Calculations with MACE-MPA-0 in MACE 0.3.16 supplied the shear modulus and bulk modulus for the 14 crystals of space group P4mm that contain platinum listed here. The mean atomic mass in the table is not a result of the calculations. It follows directly from the chemical formula.

```
crystal     shear modulus (GPa)  mean atomic mass (u)  bulk modulus (GPa)
MnCoNi9Pt                    98                  69.8                 205
Al3NiPtRu                    76                  72.6                 189
MnNi9PdPt                    91                  73.7                 195
Mn2FeNi4Pt                   86                  74.4                 151
Fe3CoNiPt                    73                  80.0                 183
TiAlCoPt                     45                  82.2                 185
Al3NiPtIr                    57                  87.8                 207
Ti2ZnPt                      51                  89.0                 135
Fe3Ni3Pt2                    84                  91.7                 197
MnFePdPt                     72                 103.1                 170
Cu2AgPt                      44                 107.5                 135
MnCoNi3Pt3                   90                 109.4                 207
Zr2ZnPt                      39                 110.7                 126
Hf2ZnPt                      51                 154.4                 138
```

Read row by row, the table suggests that the shear modulus mostly follows the bulk modulus upward. One departure from the rule concerns Al3NiPtIr and Mn2FeNi4Pt. Although Al3NiPtIr has the higher bulk modulus (207 GPa, compared with 151 GPa), its shear modulus of 57 GPa is lower than the 86 GPa of Mn2FeNi4Pt. For the 3 members of the table that contain zinc, the mean bulk modulus comes to 133 GPa. The other crystals reach a mean of 184 GPa.